All mean nearest-neighbour distance and ionisation energy values for the 10 films that contain carbon below were calculated in VASP 6.6.1 at the PBE level.

| crystal | crystal structure | film | mean nearest-neighbour distance (Å) | ionisation energy (eV) |
|---|---|---|---|---|
| TiSiC2(10-10) | P6_3mc | 5.5 Å | 1.862 | 3.34 |
| Ag2CO3(001) | P2_1/m | 10.0 Å | 1.581 | 6.06 |
| Li2CN2(100) | I4/mmm | 3.7 Å | 1.536 | 4.95 |
| In2CO(11-20) | P3m1 | 3.7 Å | 2.108 | 5.14 |
| Al2Ga2C3(11-20) | R-3m | 6.7 Å | 1.974 | 4.76 |
| SnCO4(100) | I-4 | 9.7 Å | 1.505 | 8.27 |
| SrCO3(001) | Pnma | 12.7 Å | 1.549 | 4.47 |
| Tl2CO(11-20) | P3m1 | 7.7 Å | 2.247 | 5.01 |
| HfSiC2(10-10) | P6_3mc | 5.8 Å | 1.947 | 4.72 |
| NaLiC2(100) | Imm2 | 4.1 Å | 1.805 | 4.67 |

Within this set, knowing the ionisation energy of a crystal says little about its mean nearest-neighbour distance. Although the ionisation energy of Li2CN2(100) (4.95 eV) is almost equal to that of Tl2CO(11-20) (5.01 eV), their mean nearest-neighbour distances differ markedly, at 1.536 Å and 2.247 Å.